**Table: degree of spin polarisation near the Fermi level, volume per atom and density for crystals that contain silver**

The table lists degree of spin polarisation near the Fermi level, volume per atom and density for 8 crystals that contain silver, calculated with PBEsol in VASP 6.6.1.

```json
[
  {"crystal": "MnAg2GeTe4", "structure": "I-42m", "degree of spin polarisation (%)": 25.7, "volume per atom (Å³)": 24.5, "density (g/cm³)": 7.22},
  {"crystal": "ErYAg6", "structure": "R-3m", "degree of spin polarisation (%)": 59.3, "volume per atom (Å³)": 19.6, "density (g/cm³)": 9.57},
  {"crystal": "CoAg2Sn", "structure": "F-43m", "degree of spin polarisation (%)": 41.2, "volume per atom (Å³)": 16.0, "density (g/cm³)": 10.19},
  {"crystal": "Co2Cu3AgSn2", "structure": "R3m", "degree of spin polarisation (%)": 28.4, "volume per atom (Å³)": 14.0, "density (g/cm³)": 9.68},
  {"crystal": "Ni3Ag4", "structure": "I4/mmm", "degree of spin polarisation (%)": 38.6, "volume per atom (Å³)": 13.9, "density (g/cm³)": 10.35},
  {"crystal": "CoAg", "structure": "NiAs type", "degree of spin polarisation (%)": 73.9, "volume per atom (Å³)": 13.8, "density (g/cm³)": 10.06},
  {"crystal": "NiAg", "structure": "I4_1/amd", "degree of spin polarisation (%)": 51.3, "volume per atom (Å³)": 13.5, "density (g/cm³)": 10.28},
  {"crystal": "Ni2AgRh", "structure": "P3m1", "degree of spin polarisation (%)": 65.7, "volume per atom (Å³)": 12.9, "density (g/cm³)": 10.53}
]
```

Sorting by volume per atom roughly reverses the order by density: the larger the volume per atom, the lower the density, on the whole. Not every pair follows the rule. The volume per atom of CoAg2Sn is larger than that of Co2Cu3AgSn2, 16.0 Å³ against 14.0 Å³, yet its density, 10.19 g/cm³, is higher than that of Co2Cu3AgSn2, 9.68 g/cm³.

Heavier atoms make CoAg2Sn the denser of the two. Its mean atomic mass is 98.3 u, compared with 81.7 u for Co2Cu3AgSn2. This more than makes up for its larger volume per atom, since density is mean atomic mass over volume per atom. Of all entries, MnAg2GeTe4 has the largest volume per atom, 24.5 Å³, and Ni2AgRh the smallest, 12.9 Å³.